### Point defects in crystals that contain tin, with change in volume per atom, distance to the site's neighbours and substitution energy

Below are 10 point defects in crystals that contain tin, each with its change in volume per atom, distance to the site's neighbours and substitution energy as calculated with r2SCAN in the unnamed plane-wave code.

| crystal | crystal structure | defect | change in volume (%) | mean distance to neighbours (Å) | substitution energy (eV) |
|---|---|---|---|---|---|
| SnS | Pnma | Rh-doped, cell of 32 atoms | −2.8 | 2.43 | 1.24 |
| In2SnTe | I-42d | Zn-doped, cell of 32 atoms | −2.1 | 2.69 | 0.58 |
| SiSn2Pb | P2_1/m | Ga-doped, cell of 32 atoms | −2.1 | 2.61 | −0.39 |
| ZrPdSn | half-Heusler | P-doped, cell of 24 atoms | −1.8 | 2.65 | 0.58 |
| CdSnP2 | I-42d | Ag-doped, cell of 32 atoms | −0.8 | 2.49 | 1.36 |
| Sn3PbTe4 | Cmmm | Cl-doped, cell of 32 atoms | −0.3 | 3.23 | −0.18 |
| MgSnAsP | I2_12_12_1 | In-doped, cell of 32 atoms | 0.1 | 2.60 | 0.52 |
| In2SnBi2 | C2/m | Mg-doped, cell of 30 atoms | 0.1 | 3.04 | −0.23 |
| TiSnS4 | Imma | Sb-doped, cell of 36 atoms | 0.3 | 2.57 | 0.70 |
| SiGeSnN4 | Pm | Bi-doped, cell of 28 atoms | 0.5 | 2.14 | 3.34 |

Between the substitution energy and the change in volume per atom there is no clear pattern here. The change in volume per atom ranges from −2.8 % for Rh-doped SnS up to 0.5 % for Bi-doped SiGeSnN4.